### Table of density of states near the Fermi level and net spin moment per atom: crystals of space group C2/m that contain oxygen

For this sheet I ran PBEsol calculations in Quantum ESPRESSO 7.5 on 15 crystals of space group C2/m that contain oxygen. The table gives the resulting density of states near the Fermi level and net spin moment per atom. The mean atomic mass is not a result of my calculations. It follows directly from the formula.

<table>
<tr><th>crystal</th><th>mean atomic mass (u)</th><th>DOS within 0.2 eV of the Fermi level (states/eV per atom)</th><th>net moment per atom (μB)</th></tr>
<tr><td>AlRuBi2O6</td><td>64</td><td>0.319</td><td>0.08</td></tr>
<tr><td>ScFeBi2O6</td><td>61</td><td>0.433</td><td>0.30</td></tr>
<tr><td>AlFeBi2O6</td><td>60</td><td>0.292</td><td>0.23</td></tr>
<tr><td>Sr2HfRuO6</td><td>55</td><td>0.265</td><td>0.20</td></tr>
<tr><td>Sr2RuSnO6</td><td>49</td><td>0.488</td><td>0.20</td></tr>
<tr><td>AlRuSb2O6</td><td>47</td><td>0.337</td><td>0.07</td></tr>
<tr><td>Sr2NbRuO6</td><td>47</td><td>0.328</td><td>0.10</td></tr>
<tr><td>Sr2ZrRuO6</td><td>46</td><td>0.259</td><td>0.20</td></tr>
<tr><td>Sr2ScRuO6</td><td>42</td><td>0.234</td><td>0.29</td></tr>
<tr><td>MgCo3O4</td><td>33</td><td>0.717</td><td>1.12</td></tr>
<tr><td>Ca2ScRuO6</td><td>32</td><td>0.157</td><td>0.29</td></tr>
<tr><td>Na2VMoO4</td><td>32</td><td>0.369</td><td>0.09</td></tr>
<tr><td>LiAlCo2O4</td><td>27</td><td>0.407</td><td>0.75</td></tr>
<tr><td>LiNiO2</td><td>24</td><td>0.345</td><td>0.25</td></tr>
<tr><td>Li2AlNiO4</td><td>20</td><td>0.256</td><td>0.12</td></tr>
</table>

The net spin moment per atom is largest for MgCo3O4, with 1.12 μB, and smallest for AlRuSb2O6, with 0.07 μB. I looked for a connection between the net spin moment per atom and the mean atomic mass but see none that is clear.